This table holds calculated minimum direct gaps for 6 crystals of space group Pmm2. The method was PBE+D3(BJ), run in GPAW. The crystal structures were relaxed beforehand with PBE. Mean atomic mass depends only on the formula. It is not a result of the calculations.

```
crystal      minimum direct gap (eV)  mean atomic mass (u)
Al3Ga3AsP5                     1.541                    43
Al5GaAs6                       1.430                    55
AlGaSbP                        0.364                    62
Al2Ga4Sb3P3                    0.288                    66
Zn2Hg2SeS3                     0.281                    88
AlInSbP                        0.182                    74
```

Where the mean atomic mass is higher, the minimum direct gap is mostly smaller. Zn2Hg2SeS3 is an exception. Its mean atomic mass is higher than that of AlInSbP, 88 u against 74 u. Yet its minimum direct gap is larger, 0.281 eV against 0.182 eV. The crystals that contain antimony number 3. They have a mean minimum direct gap of 0.278 eV. For the rest it is 1.084 eV. In minimum direct gap, Al3Ga3AsP5 leads the table with 1.541 eV. AlInSbP comes last with 0.182 eV. Whether all of these crystals can be made is not shown by such calculations. Some have never been more than hypothetical.